Calculated band gap and effective electron mass of crystals that contain gold

Listed below are 11 crystals that contain gold together with their band gap and effective electron mass, as calculated with PBEsol in GPAW 26.7.0. The crystal structures had been relaxed beforehand with PBE. Only the mean atomic mass is not a calculated quantity here. It is determined by the chemical formula.

| crystal | structure | mean atomic mass (u) | band gap (eV) | electron mass (mₑ) |
|---|---|---|---|---|
| CsAu3O2 | P-3m1 | 126.0 | 1.894 | 1.4 |
| Au2SbAsO8 | C2 | 59.9 | 1.715 | 2.2 |
| KAu3S2 | C2/m | 115.7 | 1.159 | 0.4 |
| Cs2AgAuI3Cl3 | Fmm2 | 105.8 | 0.853 | 0.5 |
| CsAu3SbCl | P3m1 | 146.8 | 0.675 | 0.2 |
| Rb4AuRhC4 | P-3m1 | 69.0 | 0.627 | 0.3 |
| CsAu3AsCl | P3m1 | 139.0 | 0.559 | 0.2 |
| Rb4AuIrC4 | P-3m1 | 77.9 | 0.550 | 0.3 |
| CsAu3PCl | P3m1 | 131.7 | 0.536 | 0.2 |
| NaCu2AuHg2I8 | F222 | 126.0 | 0.514 | 0.2 |
| LiAuS2 | P1 | 67.0 | 0.324 | 0.7 |

As a rule, crystals with a higher mean atomic mass tend to have a smaller effective electron mass, though the tendency is not strict. One exception is CsAu3O2: its mean atomic mass of 126.0 u is higher than that of Rb4AuRhC4 (69.0 u), but its effective electron mass, 1.4 mₑ, is larger than the 0.3 mₑ of Rb4AuRhC4. These results say nothing about whether the crystals can all be made. Some of them exist only on paper.